## Calculated volume per atom and density of crystals of space group Pmm2

For 8 crystals of space group Pmm2, the volume per atom and density were calculated with LDA+U using SIESTA, and the results are given in the table. No calculation is required for the mean atomic mass, which is determined by the formula.

```
crystal     mean atomic mass (u)  volume per atom (Å³)  density (g/cm³)
TiNiBr2O2                     50                17.040            4.846
VCrCl2O2                      34                15.581            3.656
CrAlCl2O2                     30                14.654            3.435
Ti2BrN2F                      37                14.309            4.306
WMoO6                         47                13.537            5.762
CaHf2PbO6                     70                13.430            8.659
ZrTiPb2O6                     65                13.164            8.193
ZrTiSnPbO6                    56                13.129            7.096
```

- Across the table, a larger volume per atom mostly coincides with a lower density.
- The tendency does not hold for TiNiBr2O2 and CrAlCl2O2. With a volume per atom of 17.040 Å³, TiNiBr2O2 exceeds CrAlCl2O2 (14.654 Å³), but its density, 4.846 g/cm³, is higher than that of CrAlCl2O2, 3.435 g/cm³.
- Although TiNiBr2O2 has the larger volume per atom, it is denser than CrAlCl2O2. This is explained by the heavier atoms of TiNiBr2O2, whose mean atomic mass is 50 u against 30 u for CrAlCl2O2.
- Nearly matching volumes per atom (13.537 Å³ and 13.430 Å³) are found for WMoO6 and CaHf2PbO6, yet their densities of 5.762 g/cm³ and 8.659 g/cm³ are clearly distinct.